The lattice parameter a and formation energy of 6 crystals with the rock-salt structure follow. They were calculated with GPAW, using r2SCAN. The mean atomic mass is taken directly from the formula.

| crystal | a (Å) | formation energy (eV/atom) | mean atomic mass (u) |
|---|---|---|---|
| InC | 4.786 | 1.34 | 63.42 |
| NiH | 3.685 | 0.00 | 29.85 |
| ZnSe | 5.318 | -0.53 | 72.18 |
| VC | 4.157 | -0.56 | 31.48 |
| CdSe | 5.680 | -0.65 | 95.69 |
| PbS | 5.967 | -0.69 | 119.63 |

The formation energy ranges from -0.69 eV/atom for PbS to 1.34 eV/atom for InC. The mean atomic mass and the formation energy tend to move in opposite directions. A higher mean atomic mass usually comes with a lower formation energy. Not every pair fits. For InC the mean atomic mass is 63.42 u and the formation energy is 1.34 eV/atom. For NiH they are 29.85 u and 0.00 eV/atom. The formation energy of InC is higher, although its mean atomic mass is higher.